### Crystals of space group P-6m2, calculated density, shear modulus and elastic constant C33

Below are 21 crystals of space group P-6m2 with their density, shear modulus and elastic constant C33. All values were calculated with SevenNet-l3i5 using SevenNet 0.13.0.

```
crystal      density (g/cm³)  shear modulus (GPa)  C33 (GPa)
LuFe6Si3Ge3            7.882                73.34     372.22
Co3Cu5                 8.283                37.38     333.36
Mo2GeC                 8.638                66.18     347.07
Ni4Si3Ge3              6.408                23.03     243.31
CoPd2RuGe2            10.239                23.33     324.92
Ni2AuSn               10.643                22.71     188.25
HfNbN2                10.899               130.72     446.16
KAgMo2C2               6.200                36.53     167.77
TiPd4Ge                9.846                15.56     189.49
Zn3AsP                 4.868                22.12     135.08
Y4SbAsS3               4.478                18.41     101.84
ScZr4AlN2              5.623                48.37     207.97
Sr2Cd5Co5              7.003                21.71     119.85
Na2MnZnO4              3.586                22.40      76.80
LuY2ScO6               5.711                64.30     199.90
Na2VZnO4               3.507                13.51      61.99
Na4CaCS                1.935                 5.93      55.07
La2HSeSF               5.703                37.33     102.48
AgAu2Pd               14.485                28.99     216.17
Zn2PCl                 3.832                13.24      71.86
Zr3Ta2C5               8.931                46.55     555.28
```

The highest density in the table belongs to AgAu2Pd (14.485 g/cm³), the lowest to Na4CaCS (1.935 g/cm³). Where the elastic constant C33 is higher, the density is mostly higher too. An exception: LuFe6Si3Ge3, with elastic constant C33 372.22 GPa, has a density of 7.882 g/cm³, while Ni2AuSn, with elastic constant C33 188.25 GPa, has 10.643 g/cm³. So LuFe6Si3Ge3 has the higher elastic constant C33, but its density is lower.